## Calculated minimum direct gaps for crystals that contain cadmium

This table covers 7 crystals that contain cadmium. Its columns give the minimum direct gaps. The numbers come from LDA calculations run in VASP 6.6.1. Keep in mind how the structures were prepared. They were relaxed earlier with PBEsol. The column with the mean atomic mass needs no calculation. You can get it from the formula alone.

| crystal | structure | mean atomic mass (u) | minimum direct gap (eV) |
|---|---|---|---|
| Cd4HgTe5 | I-4 | 129 | 0.245 |
| ZrCdAu6Se6 | R3 | 133 | 0.571 |
| LiCd5O3F5 | R3m | 51 | 0.769 |
| MgCd4Te3Se2 | I-4m2 | 101 | 0.592 |
| CdSnO3 | R32 | 56 | 0.619 |
| BaCdAsF | P4/nmm | 86 | 0.820 |
| CdTe | wurtzite | 120 | 0.605 |

The mean atomic mass and the minimum direct gap tend to move in opposite directions. Where the mean atomic mass is higher, the minimum direct gap is usually smaller. A few crystals may not follow this. Be careful with this trend. For ZrCdAu6Se6, the mean atomic mass is 133 u and the minimum direct gap is 0.571 eV. For Cd4HgTe5, the mean atomic mass is 129 u and the minimum direct gap is 0.245 eV. Here the higher mean atomic mass comes with a minimum direct gap that is larger. Let us start with the minimum direct gap. BaCdAsF has the largest minimum direct gap in the table, at 0.820 eV. Cd4HgTe5 has the smallest, at 0.245 eV.